## Calculated values of density, volume per atom and formation energy for crystals that contain niobium

Calculated density, volume per atom and formation energy of 14 crystals that contain niobium are collected in the table. All values were obtained with r2SCAN in the unnamed plane-wave code.

```
crystal             density (g/cm³)  volume per atom (Å³)  formation energy (eV/atom)
HfNbO4 (P2_1/c)               7.598                 12.22                     -3.1816
LiNb2O5 (Pmmn)                4.617                 12.26                     -2.6880
TiNbMn2O8 (Cmmm)              5.043                 10.39                     -2.5894
TiNbN2 (Pmm2)                 6.806                 10.29                     -1.4311
TaNb5N6 (P-62m)               9.306                 10.85                     -1.3360
HfTa2Nb2C5 (Imm2)            11.442                 11.41                     -0.8156
NbCuN2 (R-3m)                 6.184                 12.38                     -0.5824
Nb6PbSe16 (Amm2)              5.531                 26.47                     -0.5717
YNbBe2SiGe (P3m1)             5.460                 15.23                     -0.5654
Ta4NbMo3C6 (Pm)              11.715                 11.91                     -0.4633
NbMo2Si6 (C222)               6.107                 13.69                     -0.4614
Nb2CuIr (Pmm2)               11.882                 15.43                     -0.2545
Nb2PtIrMo4 (Pm)              12.417                 16.00                     -0.2349
Nb3Ag (Cu3Au type)            9.041                 17.75                      0.2686
```

The highest formation energy in the set belongs to Nb3Ag, at 0.2686 eV/atom, while HfNbO4 has the lowest formation energy, at -3.1816 eV/atom. The volume per atom mostly increases together with the formation energy.

TiNbN2 departs from this trend. Its formation energy is higher than that of HfNbO4 (-1.4311 eV/atom against -3.1816 eV/atom), yet its volume per atom is smaller (10.29 Å³ against 12.22 Å³). Nb6PbSe16 and YNbBe2SiGe are close in formation energy (-0.5717 eV/atom versus -0.5654 eV/atom) but differ clearly in volume per atom (26.47 Å³ versus 15.23 Å³). For the 3 crystals that contain oxygen, the mean formation energy is -2.8197 eV/atom. The remaining crystals average -0.5862 eV/atom. Calculations of this kind do not show whether all of these crystals can be made, and some exist only on paper.